### Crystals of three elements and their effective hole mass, effective electron mass and band gap

This table holds calculated values for 9 crystals of three elements. It gives their effective hole mass, effective electron mass and band gap. rSCAN in VASP was used. All structures had been relaxed with rev-vdW-DF2 first. That is a different method from the one used here.

```
crystal,structure,hole mass (mₑ),electron mass (mₑ),band gap (eV)
MgSn7O8,R3m,1.84,0.897,0.8
AlBN2,Pmm2,1.67,0.479,3.1
MgSn5O6,P4mm,1.20,0.394,0.8
MoTeSe,P6_3mc,1.08,0.539,0.8
GeSn7O8,Cm,0.99,0.339,1.6
AlBP2,Pmm2,0.54,0.424,0.7
Ge4Se3S,Pm,0.50,0.252,0.9
AlBAs2,Pmm2,0.49,0.401,0.6
Sn3SeS2,C2/m,0.12,0.219,0.3
```

The effective electron mass and the effective hole mass tend to rise together. A larger effective electron mass mostly goes with a larger effective hole mass. One exception is AlBP2. It has a larger effective electron mass than MgSn5O6 (0.424 mₑ against 0.394 mₑ), but a smaller effective hole mass (0.54 mₑ against 1.20 mₑ). Consider AlBN2 0.479 mₑ, AlBP2 0.424 mₑ, AlBAs2 0.401 mₑ. One element goes down a group from each crystal to the next. The effective electron mass falls every time. For MgSn5O6, the effective electron mass is 0.394 mₑ and the effective hole mass is 1.20 mₑ. For AlBAs2, they are 0.401 mₑ and 0.49 mₑ. So the effective electron mass matches closely, but the effective hole mass clearly differs. The largest value of the effective electron mass is 0.897 mₑ, for MgSn7O8. The smallest is 0.219 mₑ, for Sn3SeS2.